**Mean nearest-neighbour distance, elastic constant C33 and shear modulus of crystals that contain oxygen**

Here we have 16 crystals that contain oxygen, and for each one the table lists the mean nearest-neighbour distance, elastic constant C33 and shear modulus, all calculated with MACE-MPA-0 in MACE 0.3.16.

\begin{tabular}{lrrr}
\hline
crystal & mean nearest-neighbour distance (Å) & C33 (GPa) & shear modulus (GPa) \\
\hline
Zr3HfSi4O4 (I4mm) & 2.264 & 367 & 98.20 \\
SnO2 (rutile) & 2.086 & 355 & 84.54 \\
Ba2SrTi3O9 (P-3m1) & 2.164 & 329 & 105.40 \\
ScIn2Cu3O6 (P-3m1) & 1.936 & 293 & 34.41 \\
LiLaSn2O6 (P4/mmm) & 2.190 & 263 & 72.31 \\
CdBi2O6 (P4\_2/mnm) & 2.172 & 219 & 44.60 \\
ScIn3Cd2O8 (R-3m) & 2.183 & 204 & 45.12 \\
MgCdO2 (R3m) & 2.048 & 198 & 31.37 \\
Ba2GePbO6 (P4/mmm) & 2.183 & 197 & 69.64 \\
CdCuO2 (P4/mmm) & 2.091 & 194 & 39.21 \\
MgCd2Co3O6 (P3m1) & 2.021 & 176 & 25.40 \\
Nb4As2O (P-6m2) & 2.305 & 172 & 25.01 \\
NaCu3O2 (R-3m) & 1.904 & 84 & 6.14 \\
CsPd2O3 (R-3m) & 2.199 & 80 & 18.76 \\
InSb2BrO4 (P4/mmm) & 2.344 & 68 & 34.89 \\
NaPd2O3 (R-3m) & 2.118 & 68 & 14.74 \\
\hline
\end{tabular}

On the whole, shear modulus and elastic constant C33 go up together, in the sense that crystals whose shear modulus is higher mostly have a higher elastic constant C33. Take Ba2GePbO6 and ScIn2Cu3O6, though. The shear modulus of Ba2GePbO6 is higher, 69.64 GPa to 34.41 GPa, but its elastic constant C33, at 197 GPa, is lower than the 293 GPa of ScIn2Cu3O6. Next, InSb2BrO4 and Nb4As2O give us one more exception. Even though InSb2BrO4 has the higher shear modulus (34.89 GPa, compared with 25.01 GPa for Nb4As2O), the elastic constant C33 of InSb2BrO4 is lower, at 68 GPa against 172 GPa. If we look down the shear modulus column, Ba2SrTi3O9 has the highest shear modulus, 105.40 GPa, while NaCu3O2 has the lowest shear modulus, 6.14 GPa. Look at ScIn2Cu3O6 and InSb2BrO4. Their shear modulus is nearly the same (34.41 GPa, 34.89 GPa), but the elastic constant C33 is not: 293 GPa for ScIn2Cu3O6, 68 GPa for InSb2BrO4.